This table gives calculated values of the density, band gap, density of states near the Fermi level and formation energy for 9 crystals of space group Imma. All values come from LDA calculations run in SIESTA.

```
crystal	density (g/cm³)	band gap (eV)	DOS within 0.2 eV of the Fermi level (states/eV per atom)	formation energy (eV/atom)
AlCuIr	12.56	0.00	0.4	-0.3014
AlCuW	11.74	0.00	0.3	-0.1475
AlCuAg	8.01	0.00	0.2	-0.1569
Si4C	2.55	0.00	0.1	0.4913
Ge4C	5.47	0.00	0.2	0.6500
AlCuPt	12.24	0.00	0.4	-0.4919
ZrVW	10.79	0.00	1.1	-0.0808
HfVW	13.99	0.00	1.1	-0.1145
TiVW	10.25	0.00	1.2	0.0181
```

If you compare the density and the formation energy column, you will see that a higher density mostly goes with a lower formation energy. One exception is ZrVW, whose density of 10.79 g/cm³ is higher than the 8.01 g/cm³ of AlCuAg, whilst its formation energy, -0.0808 eV/atom, is higher than -0.1569 eV/atom. With 0.6500 eV/atom, the formation energy of Ge4C is the highest in this table. The formation energy of AlCuPt, -0.4919 eV/atom, is the lowest. The 4 crystals that contain copper have a mean formation energy of -0.2744 eV/atom, the others one of 0.1928 eV/atom. Look at the series TiVW 0.0181 eV/atom, ZrVW -0.0808 eV/atom, HfVW -0.1145 eV/atom. One element goes down its group from left to right, and the formation energy decreases every time.

Measured band gaps are usually larger than those calculated with LDA.